# Substitution energy and maximum gap near the Fermi level of point defects in crystals that contain gallium: calculated values

The table lists the substitution energy and maximum gap near the Fermi level of 18 point defects in crystals that contain gallium, as calculated with PBEsol in VASP 6.6.1.

| crystal | crystal structure | defect | substitution energy (eV) | max. gap near the Fermi level (eV) |
|---|---|---|---|---|
| Sc2Al3GaN6 | Amm2 | O-doped, cell of 24 atoms | -1.591 | 1.74 |
| MgScGaSnN4 | Pm | S-doped, cell of 32 atoms | 0.041 | 1.21 |
| GaInP2 | R3m | S-doped, cell of 28 atoms | 0.104 | 0.38 |
| Al4GaAs5 | R3m | S-doped, cell of 30 atoms | 0.148 | 1.10 |
| GaAlAs2 | P3m1 | Mg-doped, cell of 32 atoms | 0.730 | 0.83 |
| LiGaSe2 | Pna2_1 | Br-doped, cell of 32 atoms | 0.807 | 1.62 |
| GaP | zinc blende | Sb-doped, cell of 32 atoms | 1.001 | 1.22 |
| AlGa5As6 | P3m1 | Si-doped, cell of 48 atoms | 1.111 | 0.30 |
| GaN | wurtzite | Mg-doped, cell of 36 atoms | 1.185 | 1.94 |
| Ga2In2AsP3 | R3m | Si-doped, cell of 32 atoms | 1.318 | 0.30 |
| GaAlP2 | I-42d | Zn-doped, cell of 32 atoms | 1.381 | 1.40 |
| AlGa3O6 | Cm | In-doped, cell of 30 atoms | 1.654 | 2.36 |
| GaInCu2O4 | P-3m1 | Cd-doped, cell of 32 atoms | 1.924 | 0.64 |
| Al3Ga2InAs3P3 | Cm | Sn-doped, cell of 36 atoms | 2.104 | 0.93 |
| GaAl3N4 | P-42m | Sn-doped, −3% biaxial strain in the (001) plane, cell of 32 atoms | 3.544 | 2.97 |
| GaAlN2 | P3m1 | Mn-doped, cell of 48 atoms | 3.689 | 1.06 |
| GaInO3 | R32 | N-doped, cell of 40 atoms | 4.665 | 0.53 |
| AlGaO3 | Cm | Ge-doped, cell of 30 atoms | 5.332 | 2.45 |

The mean maximum gap near the Fermi level is 0.56 eV for the 5 crystals that contain indium and 1.55 eV for all others. No consistent trend of the maximum gap near the Fermi level with the substitution energy could be identified in the table. The energies listed are those of neutral defects, with the atoms added or removed taken from or given to the pure elements.